# Films that contain oxygen: calculated electron affinity and ionisation energy

We collect here the electron affinity and ionisation energy of 11 films that contain oxygen. Each value was computed with r2SCAN using the unnamed code.

```json
[
  {"crystal": "HfO2(110)", "crystal structure": "Pca2_1", "film": "7.2 Å", "electron affinity (eV)": 1.62, "ionisation energy (eV)": 6.0},
  {"crystal": "Gd2O3(11-20)", "crystal structure": "–", "film": "7 Å, Gd at the surface", "electron affinity (eV)": 1.36, "ionisation energy (eV)": 4.2},
  {"crystal": "MgZnO2(11-20)", "crystal structure": "P3m1", "film": "6.6 Å", "electron affinity (eV)": 3.16, "ionisation energy (eV)": 5.9},
  {"crystal": "KSbO3(10-11)", "crystal structure": "R-3", "film": "9.1 Å", "electron affinity (eV)": 1.73, "ionisation energy (eV)": 4.9},
  {"crystal": "Li2NbBiO6(11-20)", "crystal structure": "R-3", "film": "7.8 Å", "electron affinity (eV)": 5.81, "ionisation energy (eV)": 7.4},
  {"crystal": "Li2SiO3(110)", "crystal structure": "Cmc2_1", "film": "13.7 Å", "electron affinity (eV)": 2.00, "ionisation energy (eV)": 7.1},
  {"crystal": "SrHfO3(100)", "crystal structure": "Pnma", "film": "11.6 Å", "electron affinity (eV)": 1.83, "ionisation energy (eV)": 6.1},
  {"crystal": "Zn2CuAs2O8(001)", "crystal structure": "P-1", "film": "6.3 Å", "electron affinity (eV)": 6.16, "ionisation energy (eV)": 7.8},
  {"crystal": "Sc2O3(0001)", "crystal structure": "R-3c", "film": "7.2 Å", "electron affinity (eV)": 3.32, "ionisation energy (eV)": 8.7},
  {"crystal": "Ag2CO3(001)", "crystal structure": "P2_1/m", "film": "9.8 Å", "electron affinity (eV)": 5.00, "ionisation energy (eV)": 6.4},
  {"crystal": "LiTaO3(11-20)", "crystal structure": "R3c", "film": "10.4 Å", "electron affinity (eV)": 3.11, "ionisation energy (eV)": 7.1}
]
```

Where the electron affinity is larger, the ionisation energy is usually higher as well. One exception concerns MgZnO2(11-20) and Li2SiO3(110). Of the two, MgZnO2(11-20) has the larger electron affinity, at 3.16 eV compared with 2.00 eV. Its ionisation energy of 5.9 eV is nevertheless lower than the 7.1 eV found for Li2SiO3(110). At 8.7 eV, the ionisation energy of Sc2O3(0001) is the highest in the set. At 4.2 eV, that of Gd2O3(11-20) is the lowest.